## Maximum zone-centre phonon frequency without LO shift and transverse speed of sound across a set of crystals that contain antimony

In UPET 0.3.1, with PET-MAD-S 1.6, the maximum zone-centre phonon frequency without LO shift and transverse speed of sound were calculated for 11 crystals that contain antimony, and the table reports the results. The mean atomic mass is not a calculated result but follows from the formula.

| crystal | mean atomic mass (u) | max. phonon at Γ, no LO shift (cm⁻¹) | transverse speed of sound (km/s) |
|---|---|---|---|
| TaNbSb2 (Imm2) | 129 | 238.18 | 2.32 |
| GaIn2BiSb2 (Cm) | 125 | 201.92 | 1.91 |
| BaRh2Sb2 (I4/mmm) | 117 | 214.47 | 1.64 |
| In4GeSb2Se (I-42m) | 107 | 221.60 | 1.86 |
| Ge3Sb4 (P6_3/m) | 101 | 219.30 | 1.37 |
| Al2InBSb4 (P3m1) | 83 | 518.48 | 2.41 |
| SrLi2CdSb2 (Pmc2_1) | 76 | 333.31 | 1.95 |
| Ga2InSb3As2P4 (P1) | 74 | 362.04 | 2.22 |
| Al2GaSb2As (I-4m2) | 74 | 349.54 | 2.67 |
| AlGa3SbAs3 (Pmm2) | 73 | 369.24 | 2.76 |
| Rb2Mg2SbP (P4mm) | 62 | 296.50 | 2.30 |

- In general, a higher transverse speed of sound goes with a higher maximum zone-centre phonon frequency without LO shift in this table.
- An exception is TaNbSb2 against SrLi2CdSb2: TaNbSb2 has the higher transverse speed of sound of the two (2.32 km/s against 1.95 km/s), yet its maximum zone-centre phonon frequency without LO shift of 238.18 cm⁻¹ is lower than that of SrLi2CdSb2 (333.31 cm⁻¹).
- Another exception is GaIn2BiSb2 compared with Ge3Sb4. Although the transverse speed of sound of GaIn2BiSb2 is higher (1.91 km/s versus 1.37 km/s), its maximum zone-centre phonon frequency without LO shift (201.92 cm⁻¹) is lower than that of Ge3Sb4 (219.30 cm⁻¹).
- The highest transverse speed of sound in the table belongs to AlGa3SbAs3 (2.76 km/s), the lowest to Ge3Sb4 (1.37 km/s).
- On average, the transverse speed of sound is 2.61 km/s for the 3 crystals that contain aluminium and 1.95 km/s for the rest.